I ran LDA calculations in Quantum ESPRESSO for 11 crystals of three elements, and the table below gives the minimum direct gaps that came out of them. The crystal structures themselves had been relaxed beforehand with HSE06+D3. The column with the mean atomic mass needs no calculation, as it is fixed by the formula.

```
crystal,minimum direct gap (eV),mean atomic mass (u)
Bi2Te2Se (R-3m),0.2,150
La2Te2S (R-3m),1.2,113
Sb2TeSe2 (R3m),0.5,106
As2Te2Se (R-3m),0.4,97
ScSiTe3 (P-31m),0.8,91
Cu2SnCl6 (R-3),0.8,51
ZrCu2Cl6 (R-3),1.7,48
Cu2GeCl6 (R-3),0.6,46
NbInF8 (Amm2),3.9,36
NbGaF8 (Cmmm),3.6,31
ScNbF8 (Amm2),4.4,29
```

The mean atomic mass and the minimum direct gap broadly run against each other here, so that a higher mean atomic mass usually comes with a smaller minimum direct gap. La2Te2S and Cu2GeCl6 go against the trend. With a mean atomic mass of 113 u, La2Te2S lies above Cu2GeCl6 at 46 u, while its minimum direct gap is larger, at 1.2 eV against 0.6 eV.